Computed band gaps of crystals of space group P6_222

For 7 crystals of space group P6_222, the band gaps given here come from PBE calculations run in SIESTA. All crystal structures are those relaxed with PBEsol before the present runs. Values of mean atomic mass come from the chemical formula rather than from the calculations.

| crystal | band gap (eV) | mean atomic mass (u) |
|---|---|---|
| CrSn2 | 0.00 | 96 |
| CrSi2 | 0.36 | 36 |
| SiO2 | 5.69 | 20 |
| GeO2 | 3.09 | 35 |
| CrC2 | 0.00 | 25 |
| NbSi2 | 0.00 | 50 |
| CO2 | 6.11 | 15 |

The series CO2 6.11 eV, SiO2 5.69 eV, GeO2 3.09 eV replaces one element by the next in its group, and the band gap decreases each time. The mean atomic mass tends to run against the band gap: a larger band gap usually comes with a lower mean atomic mass. Compare CrSi2 with CrC2: the band gap is 0.36 eV against 0.00 eV, while the mean atomic mass is 36 u against 25 u, so the mean atomic mass of CrSi2 is higher despite its larger band gap. The 3 crystals that contain oxygen have a mean band gap of 4.96 eV, the others one of 0.09 eV.